# Computed formation energy and elastic constant C13 of crystals that contain nitrogen

Calculations with PBE in CP2K 2026.2 gave the formation energy and elastic constant C13 for 10 crystals that contain nitrogen, which are tabulated below.

| crystal | formation energy (eV/atom) | C13 (GPa) |
|---|---|---|
| KLiPbN2 (P-4m2) | 0.278 | 19 |
| In3AsN2 (I-4m2) | 0.134 | 73 |
| MgSnN2 (R3m) | -0.123 | 46 |
| Al2InAs2N (I-4m2) | -0.314 | 59 |
| ZrSiCN (P4/mmm) | -0.346 | 84 |
| LiCSN (P6_3mc) | -0.387 | 9 |
| Al2PN (R-3m) | -0.464 | 88 |
| NbCrCN (P3m1) | -0.474 | 159 |
| ZrCdN2 (R-3m) | -0.741 | 89 |
| Ti2AlN (P6_3/mmc) | -1.224 | 88 |

A higher elastic constant C13 was, as a rule, accompanied by a lower formation energy. The tendency did not hold for In3AsN2 compared with LiCSN: with a higher elastic constant C13 (73 GPa against 9 GPa), In3AsN2 had a higher formation energy, 0.134 eV/atom against -0.387 eV/atom. Of the crystals listed, NbCrCN had the highest elastic constant C13 (159 GPa) and LiCSN the lowest (9 GPa).